# Results for point defects in crystals that contain tellurium: maximum gap near the Fermi level, distance to the site's neighbours and change in volume per atom

Here we report calculated maximum gap near the Fermi level, distance to the site's neighbours and change in volume per atom for 17 point defects in crystals that contain tellurium. All values come from r2SCAN+rVV10 calculations run in VASP.

```
crystal,crystal structure,defect,max. gap near the Fermi level (eV),mean distance to neighbours (Å),change in volume (%)
IrTe6I3,R-3c,"Fe-doped, cell of 40 atoms",0.9,2.674,-0.2
WMo3Te6Se2,Pm,8.33% Bi,0.8,2.870,-0.2
Ge2Bi2Te5,P-3m1,"As-doped, cell of 36 atoms",0.7,2.905,-2.1
Sc2Ge2Te5,P-3m1,5% Sb,0.7,2.938,-0.7
Ge2Sb2Te5,P-3m1,20% Cl,0.6,2.926,-2.5
Sc4GeTe7,P-3m1,"Sb-doped, cell of 36 atoms",0.6,2.981,-0.8
Ga2TeSe,P6_3mc,"Sb-doped, +0.8% biaxial strain in the (0001) plane, cell of 32 atoms",0.5,2.620,-0.7
GeBi2Te4,R3m,6.25% As,0.4,3.074,-2.6
MoTe2,P6_3/mmc,6.25% Sb,0.4,2.736,-1.8
W4TeSe7,P3m1,"Sb-doped, cell of 36 atoms",0.4,2.737,0.6
Te4S5,P1,25% Sb,0.4,2.480,-5.1
W4TeSe3S4,Pm,25% Cr,0.3,2.393,-2.2
Sb2Te2S,R3m,"25% Bi, +1.2% biaxial strain in the (0001) plane",0.3,3.171,-0.3
SnSb2Te2Se2,R3m,"Al-doped, cell of 28 atoms",0.3,2.467,-1.9
GeSb2Te4,R3m,"Be-doped, cell of 28 atoms",0.3,3.034,-1.8
WTe2,P6_3/mmc,"Cl-doped, cell of 24 atoms",0.3,2.502,-1.3
ScGeBiTe4,R3m,"Ti-doped, cell of 28 atoms",0.2,2.890,-1.0
```

We find no clear relation between the distance to the site's neighbours and the maximum gap near the Fermi level in this table. Although their distance to the site's neighbours is nearly identical, 2.905 Å for As-doped Ge2Bi2Te5 and 2.890 Å for Ti-doped ScGeBiTe4, the two differ clearly in maximum gap near the Fermi level, with 0.7 eV and 0.2 eV.